# Calculated volume per atom and effective electron mass for crystals that contain carbon

Using Quantum ESPRESSO 7.5 with rVV10, we obtained the volume per atom and effective electron mass of 7 crystals that contain carbon, listed in the table below.

| crystal | structure | volume per atom (Å³) | electron mass (mₑ) |
|---|---|---|---|
| Te2C | rutile | 34.74 | 0.52 |
| CdCO3 | R-3c | 11.86 | 0.54 |
| CaCdC2O6 | R-3 | 12.11 | 0.78 |
| CS2 | rutile | 25.49 | 1.02 |
| SnAs2H22C16Br6F2 | P-1 | 13.49 | 1.59 |
| CaMgC2O6 | R-3 | 10.82 | 1.85 |
| PH13C16O2 | P-1 | 9.34 | 1.89 |

In most pairs of crystals, the one with the larger volume per atom has the smaller effective electron mass. CS2 and CdCO3 go against this tendency. CS2 has the larger volume per atom (25.49 Å³ against 11.86 Å³), yet its effective electron mass, 1.02 mₑ, is larger than that of CdCO3, 0.54 mₑ.

Averaged over the 4 crystals that contain oxygen, the volume per atom is 11.03 Å³. The remaining crystals average 24.57 Å³. No crystal in the table exceeds the volume per atom of Te2C, and none falls below that of PH13C16O2.